The following table collects the calculated elastic constant C12, shear modulus and elastic constant C44 of 8 crystals of space group Fm-3m. The calculations were carried out in the unnamed code at the PBEsol level.

| crystal | C12 (GPa) | shear modulus (GPa) | C44 (GPa) |
|---|---|---|---|
| Li3Au | 36.0 | 10.8 | 28 |
| K3Bi | 11.5 | 6.8 | 14 |
| Cs2ZrI6 | 8.4 | 6.0 | 8 |
| Ca6SiGeN2 | 36.5 | 41.3 | 44 |
| Pt7Sb | 231.2 | 42.6 | 52 |
| Rb2WCl6 | 10.8 | 7.6 | 9 |
| Sr2HfPbO6 | 78.9 | 71.6 | 56 |
| SrCaSn2O6 | 82.2 | 91.7 | 78 |

With respect to the elastic constant C12, the extremes are Pt7Sb at 231.2 GPa and Cs2ZrI6 at 8.4 GPa. A higher elastic constant C44 goes, as a rule, with a higher elastic constant C12. A counterexample is provided by Sr2HfPbO6 and Pt7Sb. The elastic constant C44 is 56 GPa for Sr2HfPbO6 and 52 GPa for Pt7Sb, so that of Sr2HfPbO6 is higher. The elastic constant C12 is 78.9 GPa for Sr2HfPbO6 and 231.2 GPa for Pt7Sb, so that of Sr2HfPbO6 is lower.

It should be kept in mind that these calculations say nothing about whether all of the crystals can be made. Several of them exist only on paper.